# Effective hole mass, effective electron mass and band gap across crystals of four elements

The table lists the effective hole mass, effective electron mass and band gap of 17 crystals of four elements, calculated with mBJ in VASP. The crystal structures come from an earlier relaxation with PBE. The calculations do not produce the mean atomic mass. The formula determines it.

| crystal | hole mass (mₑ) | mean atomic mass (u) | electron mass (mₑ) | band gap (eV) |
|---|---|---|---|---|
| ZnHgTeSe (R3m) | 0.182 | 118.14 | 0.082 | 0.484 |
| V4Co4Si3Sn (P-43m) | 1.665 | 53.54 | 0.482 | 0.783 |
| ZnCdHgSe3 (P3m1) | 0.314 | 102.55 | 0.121 | 1.051 |
| Ga6SbAs4P (R3) | 0.203 | 72.56 | 0.091 | 1.081 |
| Li4PbSe2I2 (P4/mmm) | 1.112 | 71.86 | 0.328 | 1.447 |
| YSc2InN4 (I4/mmm) | 0.612 | 43.71 | 0.469 | 1.452 |
| AgHgAsS3 (Cc) | 1.345 | 79.93 | 0.568 | 1.783 |
| YScIn2N4 (P-1) | 0.667 | 52.44 | 0.211 | 1.867 |
| Al2GaIn2N5 (Cm) | 1.070 | 42.34 | 0.232 | 2.042 |
| HfCd2PbO6 (I4/m) | 3.172 | 70.65 | 0.310 | 2.233 |
| Sc2TaNbO8 (Cmmm) | 2.598 | 40.98 | 1.171 | 3.103 |
| HfCd2SnO6 (R3) | 1.820 | 61.80 | 0.390 | 3.179 |
| MgZnSnO4 (Pmc2_1) | 4.870 | 38.91 | 0.375 | 3.548 |
| PbSbPO6 (P312) | 0.730 | 50.66 | 0.467 | 3.753 |
| Zr2SiGeO8 (Cmm2) | 2.529 | 34.26 | 2.371 | 3.924 |
| ZrHf2SnO8 (Cmmm) | 2.181 | 57.91 | 0.856 | 4.290 |
| Mg2SiGeN4 (Pc) | 2.071 | 25.67 | 0.351 | 4.534 |

Crystals with a larger effective hole mass mostly have a larger band gap as well. The trend fails for V4Co4Si3Sn against YScIn2N4: V4Co4Si3Sn leads in effective hole mass (1.665 mₑ against 0.667 mₑ), but its band gap is smaller (0.783 eV against 1.867 eV). MgZnSnO4 has the largest effective hole mass in the table, at 4.870 mₑ, and ZnHgTeSe the smallest, at 0.182 mₑ.